## Calculated band gaps of crystals of space group Pnma

The following table gives the calculated band gaps of 6 crystals of space group Pnma. The calculations were carried out with LDA in Quantum ESPRESSO. The crystal structures had been relaxed beforehand with PBE+D3(BJ). No calculation enters the mean atomic mass, which is fixed by the formula of each crystal.

<table>
<tr><th>crystal</th><th>band gap (eV)</th><th>mean atomic mass (u)</th></tr>
<tr><td>HgO</td><td>1.1</td><td>108.3</td></tr>
<tr><td>MoAsI</td><td>0.0</td><td>99.3</td></tr>
<tr><td>Sb2Se3</td><td>0.7</td><td>96.1</td></tr>
<tr><td>SbSI</td><td>1.4</td><td>93.6</td></tr>
<tr><td>Sb2S3</td><td>1.1</td><td>67.9</td></tr>
<tr><td>AsPO4</td><td>4.5</td><td>28.3</td></tr>
</table>

- At one end of the range lies AsPO4, with a band gap of 4.5 eV, and at the other end lies MoAsI, with a band gap of 0.0 eV.
- Crystals with a larger band gap tend to have a lower mean atomic mass.
- The tendency does not hold for HgO and Sb2Se3. Here HgO has the larger band gap (1.1 eV, against 0.7 eV for Sb2Se3), but its mean atomic mass, 108.3 u, is higher than the 96.1 u found for Sb2Se3.